We run SevenNet-0 calculations in SevenNet 0.13.0 on 8 point defects in crystals that contain gallium and collect their maximum shift of a host atom, defect formation energy and outward shift of the neighbours in the table below.

| crystal | crystal structure | defect | max. shift of a host atom (Å) | defect formation energy (eV) | mean outward shift of neighbours (Å) |
|---|---|---|---|---|---|
| Al6GaAs6P | Cm | P-on-As antisite (site 6 of 6), cell of 28 atoms | 0.1 | −0.246 | −0.1 |
| AlGaPt10P2 | Pmmm | Pt vacancy (site 2 of 4), cell of 27 atoms | 0.1 | 0.416 | 0.0 |
| GaInP2 | Pmn2_1 | Ga-on-P antisite (next to 3 Ga and 1 In), −2.25% biaxial strain in the (001) plane, cell of 32 atoms | 0.1 | 1.305 | 0.1 |
| AlGa5P6 | P3m1 | Ga-on-P antisite (site 2 of 6), cell of 36 atoms | 0.1 | 1.446 | 0.1 |
| AlGaInSb3 | P3m1 | In-on-Al antisite, cell of 24 atoms | 0.1 | 0.153 | 0.1 |
| Ga2SbAs | P-4m2 | Sb-on-As antisite, cell of 32 atoms | 0.1 | 0.434 | 0.1 |
| ZnGaTlO4 | R3m | Tl-on-Ga antisite, cell of 28 atoms | 0.2 | 3.571 | 0.2 |
| Al2Ga3InN6 | P3m1 | Ga vacancy (site 2 of 3), cell of 35 atoms | 0.3 | 7.092 | 0.3 |

The outward shift of the neighbours runs from −0.1 Å for the P-on-As antisite in Al6GaAs6P up to 0.3 Å for the Ga vacancy in Al2Ga3InN6. When the outward shift of the neighbours goes up, the defect formation energy mostly goes up with it. Not every pair follows it. The In-on-Al antisite in AlGaInSb3 has an outward shift of the neighbours of 0.1 Å and the Pt vacancy in AlGaPt10P2 one of 0.0 Å, but the defect formation energy of the In-on-Al antisite in AlGaInSb3 is 0.153 eV, which is lower than the 0.416 eV of the Pt vacancy in AlGaPt10P2. Averaging the outward shift of the neighbours over the 4 crystals that contain phosphorus gives 0.0 Å. Over the remaining crystals it gives 0.2 Å.